Calculated volume per atom and lattice parameter c for crystals of space group Imm2 that contain nitrogen

For 10 crystals of space group Imm2 that contain nitrogen, I give the volume per atom and lattice parameter c below. These are calculated values, obtained with AM05 as implemented in VASP 6.6.1. I took the mean atomic mass from the formula, not from the calculations.

```json
[
  {"crystal": "B3PN2", "mean atomic mass (u)": 15.24, "volume per atom (Å³)": 7.6, "c (Å)": 3.938},
  {"crystal": "CrWN2", "mean atomic mass (u)": 65.96, "volume per atom (Å³)": 9.1, "c (Å)": 4.771},
  {"crystal": "VWN2", "mean atomic mass (u)": 65.70, "volume per atom (Å³)": 9.2, "c (Å)": 4.823},
  {"crystal": "AlWN2", "mean atomic mass (u)": 59.71, "volume per atom (Å³)": 9.5, "c (Å)": 4.935},
  {"crystal": "B3P2N", "mean atomic mass (u)": 18.06, "volume per atom (Å³)": 9.5, "c (Å)": 4.232},
  {"crystal": "WMoN2", "mean atomic mass (u)": 76.95, "volume per atom (Å³)": 10.0, "c (Å)": 4.921},
  {"crystal": "TaNbN2", "mean atomic mass (u)": 75.47, "volume per atom (Å³)": 10.7, "c (Å)": 5.081},
  {"crystal": "ZrWN2", "mean atomic mass (u)": 75.77, "volume per atom (Å³)": 10.9, "c (Å)": 5.163},
  {"crystal": "Al3P2N", "mean atomic mass (u)": 26.15, "volume per atom (Å³)": 16.5, "c (Å)": 5.033},
  {"crystal": "Ga3P2N", "mean atomic mass (u)": 47.52, "volume per atom (Å³)": 16.8, "c (Å)": 5.087}
]
```

- Where the lattice parameter c is larger, the volume per atom is usually larger too.
- Compare VWN2 with B3P2N: VWN2 has the larger lattice parameter c (4.823 Å versus 4.232 Å), but a volume per atom (9.2 Å³) that is smaller than that of B3P2N (9.5 Å³).
- Down the group, the lattice parameter c grows step by step: B3P2N 4.232 Å, Al3P2N 5.033 Å, Ga3P2N 5.087 Å.
- The lattice parameter c is largest for ZrWN2 and smallest for B3PN2, at 5.163 Å and 3.938 Å respectively.